### Crystals that contain lead and their band gaps

The band gaps shown here for 8 crystals that contain lead were not measured but calculated, with LDA as implemented in ABINIT 10.8.3. Structural relaxation had been carried out separately, with r2SCAN, prior to these calculations. The mean atomic mass required no calculation of the crystal and was obtained from the formula alone.

```
crystal	mean atomic mass (u)	band gap (eV)
TlPbI2Br (Pmmm)	149	0.918
CsPbI3 (cubic perovskite)	144	1.310
CsPbBr3 (cubic perovskite)	116	1.528
Cs2Pb2Br3Cl3 (Pmm2)	103	1.696
CsPbCl3 (cubic perovskite)	89	1.892
CsPbF3 (cubic perovskite)	79	2.653
PbZrO3 (cubic perovskite)	69	2.275
PbTiO3 (cubic perovskite)	61	1.607
```

Among these crystals, TlPbI2Br had the smallest band gap (0.918 eV) and CsPbF3 the largest (2.653 eV). The mean atomic mass and the band gap tended to move in opposite directions: where the mean atomic mass was higher, the band gap was usually smaller.

An exception to this tendency was CsPbCl3: its mean atomic mass was higher than that of PbTiO3 (89 u against 61 u), yet its band gap was larger (1.892 eV against 1.607 eV). The 3 crystals that contain bromine had a mean band gap of 1.381 eV, against 1.947 eV for the others. The band gap decreased steadily down the group in the series CsPbF3 2.653 eV, CsPbCl3 1.892 eV, CsPbBr3 1.528 eV, CsPbI3 1.310 eV.